**Calculated formation energy and maximum atomic spin moment for crystals of space group I-4m2**

This page collects 6 crystals of space group I-4m2 together with their formation energy and maximum atomic spin moment, which we calculated with PBEsol using Quantum ESPRESSO. The mean atomic mass in the table was not calculated but simply worked out from each formula.

| crystal | mean atomic mass (u) | formation energy (eV/atom) | max. spin moment of an atom (μB) |
|---|---|---|---|
| LaCoCuGe2 | 81.33 | -0.54 | 0.880 |
| BaCoNiAs2 | 80.96 | -0.62 | 0.659 |
| FePtB2 | 68.14 | -0.14 | 0.768 |
| LiCr4AsO8 | 29.85 | -1.84 | 2.247 |
| Na2MnCoO4 | 27.98 | -1.34 | 2.825 |
| Li2FeCuO4 | 24.66 | -1.41 | 2.670 |

On the whole, the formation energy follows the mean atomic mass: where the mean atomic mass is higher, the formation energy tends to be higher too. The tendency does not hold for LaCoCuGe2 and FePtB2. Although the mean atomic mass of LaCoCuGe2 is higher (81.33 u against 68.14 u), its formation energy is lower than that of FePtB2 (-0.54 eV/atom against -0.14 eV/atom). Looking at the formation energy, the values span from -1.84 eV/atom for LiCr4AsO8 to -0.14 eV/atom for FePtB2. Splitting the table helps here: the 3 crystals that contain oxygen reach a mean formation energy of -1.53 eV/atom, and the remaining ones -0.43 eV/atom.